## Computed substitution energy and change in volume per atom of selected point defects in crystals that contain aluminium

Listed here are the substitution energy and change in volume per atom of 11 point defects in crystals that contain aluminium, as obtained from PET-MAD-S 1.6 calculations run in UPET.

\begin{tabular}{lrrrr}
\hline
crystal & crystal structure & defect & substitution energy (eV) & change in volume (\%) \\
\hline
Al2Pt & antifluorite & Sn-doped, cell of 24 atoms & 0.9 & 1.76 \\
CaAl2 & cubic Laves & In-doped, cell of 24 atoms & -0.1 & 1.42 \\
Al4CuPt3 & R3 & Au-doped, cell of 32 atoms & -0.1 & 1.15 \\
InAlSb2 & P-4m2 & Te-doped, cell of 32 atoms & -0.3 & 0.36 \\
AlRu & P4/mmm & Ga-doped, −2.4\% biaxial strain in the (001) plane, cell of 32 atoms & 0.8 & 0.07 \\
Al10WMo & P312 & Ga-doped, cell of 36 atoms & 0.4 & 0.04 \\
Al2PN & R-3m & C-doped, cell of 28 atoms & 1.2 & -0.01 \\
Al6Re & Cmcm & Ga-doped, cell of 28 atoms & 0.1 & -0.03 \\
Ti6Al16Ir7 & Fm-3m & Ge-doped, cell of 29 atoms & 0.3 & -0.07 \\
Al5Ni2 & R-3m & Si-doped, cell of 28 atoms & 0.4 & -0.76 \\
AlGa2In2As5 & R3m & Zn-doped, cell of 30 atoms & 0.3 & -1.86 \\
\hline
\end{tabular}

No crystal in the table exceeds the change in volume per atom of Sn-doped Al2Pt, which is 1.76 %, and none falls below that of Zn-doped AlGa2In2As5, which is -1.86 %. In this table, the substitution energy and the change in volume per atom show no clear relation. Defect energies are given for neutral defects, where atoms are taken from or given to the pure elements.